Values for electron affinity, ionisation energy, minimum direct gap and mean nearest-neighbour distance of 6 films with (010) faces come from PW91 calculations run in SIESTA.

| crystal | crystal structure | film | electron affinity (eV) | ionisation energy (eV) | minimum direct gap (eV) | mean nearest-neighbour distance (Å) |
|---|---|---|---|---|---|---|
| YTaO4(010) | P2/c | 10.8 Å | 3.30 | 7.39 | 4.19 | 1.9692 |
| TaInO4(010) | P2/c | 11.6 Å | 4.18 | 7.01 | 2.89 | 1.9667 |
| CuSbS2(010) | Pnma | 9.6 Å | 4.34 | 4.99 | 0.92 | 2.3351 |
| BaSbBr(010) | Fdd2 | 5.1 Å | 2.68 | 3.46 | 0.82 | 2.9924 |
| GaIn2Sb3(010) | Imm2 | 13.8 Å | 4.08 | 4.35 | 0.27 | 2.7752 |
| Au2O3(010) | Fdd2 | 9.7 Å | 6.32 | 6.49 | 0.20 | 2.0115 |

Where the ionisation energy is higher, the mean nearest-neighbour distance is mostly smaller. YTaO4(010) breaks the pattern relative to TaInO4(010), with a higher ionisation energy (7.39 eV vs 7.01 eV) but a larger mean nearest-neighbour distance (1.9692 Å vs 1.9667 Å). The largest mean nearest-neighbour distance belongs to BaSbBr(010) (2.9924 Å) and the smallest to TaInO4(010) (1.9667 Å).